For 8 sheets that contain tellurium I calculated the minimum direct gap, electron affinity and ionisation energy with PBE0@PBE in GPAW. The results are in the table that follows. All structures used here had already been relaxed with r2SCAN+D3(BJ).

| crystal | form | minimum direct gap (eV) | electron affinity (eV) | ionisation energy (eV) |
|---|---|---|---|---|
| Ga4TeSe3 | 2 layers | 2.69 | 3.249 | 5.911 |
| GaTe | 2 layers | 2.65 | 2.997 | 5.611 |
| Ga5InTe6 | 2 layers | 2.49 | 3.402 | 5.582 |
| In2Te5 | 2 layers | 2.37 | 3.518 | 5.686 |
| Bi2Sb2Te5S | single layer | 1.99 | 3.947 | 5.612 |
| Bi2Sb4Te3Se6 | single layer | 1.95 | 4.245 | 6.028 |
| Bi5SbTe9 | 2 layers | 1.44 | 4.063 | 5.499 |
| BiSb3Te6 | 2 layers | 1.30 | 3.962 | 5.265 |

Sorting the table by minimum direct gap puts most crystals in roughly the reverse order by electron affinity, so a larger minimum direct gap usually means a smaller electron affinity. Not every crystal fits. Compared with BiSb3Te6, Bi2Sb4Te3Se6 has a larger minimum direct gap (1.95 eV versus 1.30 eV) but a larger electron affinity (4.245 eV versus 3.962 eV).

I find the largest minimum direct gap for Ga4TeSe3, 2.69 eV, and the smallest minimum direct gap for BiSb3Te6, 1.30 eV. Mean minimum direct gap: 1.67 eV for the 4 crystals that contain antimony, 2.55 eV for the others.